**A table of distance to the site's neighbours, gap between filled and empty levels and change in volume per atom for rubidium-doped crystals**

For 11 rubidium-doped crystals, the distance to the site's neighbours, gap between filled and empty levels and change in volume per atom were calculated with r2SCAN. The calculations were done in VASP 6.6.1. The table shows the results.

<table>
<tr><th>crystal</th><th>crystal structure</th><th>defect</th><th>mean distance to neighbours (Å)</th><th>gap between filled and empty levels (eV)</th><th>change in volume (%)</th></tr>
<tr><td>KBe2BO3F2</td><td>R32</td><td>Rb-doped, cell of 36 atoms</td><td>2.823</td><td>6.929</td><td>1.98</td></tr>
<tr><td>CsF</td><td>rock salt</td><td>Rb-doped, cell of 32 atoms</td><td>2.903</td><td>6.098</td><td>-1.05</td></tr>
<tr><td>K2MoO4</td><td>C2/m</td><td>Rb-doped, cell of 28 atoms</td><td>2.894</td><td>4.752</td><td>1.61</td></tr>
<tr><td>KI</td><td>rock salt</td><td>Rb-doped, cell of 32 atoms</td><td>3.621</td><td>4.562</td><td>0.87</td></tr>
<tr><td>K3TaO8</td><td>I-42m</td><td>Rb-doped, cell of 24 atoms</td><td>2.769</td><td>3.797</td><td>1.80</td></tr>
<tr><td>K3NbO8</td><td>I-42m</td><td>Rb-doped, cell of 48 atoms</td><td>2.807</td><td>3.322</td><td>1.33</td></tr>
<tr><td>KMgH3</td><td>cubic perovskite</td><td>Rb-doped, cell of 40 atoms</td><td>2.855</td><td>3.143</td><td>1.07</td></tr>
<tr><td>K4ZnAsP</td><td>R3m</td><td>Rb-doped, cell of 28 atoms</td><td>3.741</td><td>1.203</td><td>0.80</td></tr>
<tr><td>CsCd4As3</td><td>P4/mmm</td><td>Rb-doped, cell of 32 atoms</td><td>4.184</td><td>0.580</td><td>-0.75</td></tr>
<tr><td>BaTiO3</td><td>P4mm</td><td>Rb-doped, cell of 40 atoms</td><td>2.893</td><td>0.000</td><td>1.02</td></tr>
<tr><td>SrAu2O4</td><td>I4_1/a</td><td>Rb-doped, cell of 28 atoms</td><td>2.801</td><td>0.000</td><td>2.91</td></tr>
</table>

Rb-doped CsCd4As3 has a distance to the site's neighbours of 4.184 Å. This is the largest distance to the site's neighbours in the table. Rb-doped K3TaO8 has the smallest distance to the site's neighbours, at 2.769 Å. In most cases, a larger distance to the site's neighbours goes with a smaller change in volume per atom.

The trend does not hold for Rb-doped K2MoO4 and Rb-doped KMgH3. Rb-doped K2MoO4 has a distance to the site's neighbours of 2.894 Å, while Rb-doped KMgH3 has 2.855 Å. However, Rb-doped K2MoO4 has a change in volume per atom of 1.61 %, which is larger than the 1.07 % of Rb-doped KMgH3. Rb-doped K4ZnAsP and Rb-doped CsF are another exception. Rb-doped K4ZnAsP has the larger distance to the site's neighbours, with 3.741 Å against 2.903 Å. Still, its change in volume per atom of 0.80 % is larger than the -1.05 % of Rb-doped CsF. A similar distance to the site's neighbours does not mean a similar change in volume per atom. Rb-doped CsF and Rb-doped KMgH3 show this with a distance to the site's neighbours of 2.903 Å and 2.855 Å, but a change in volume per atom of -1.05 % and 1.07 %.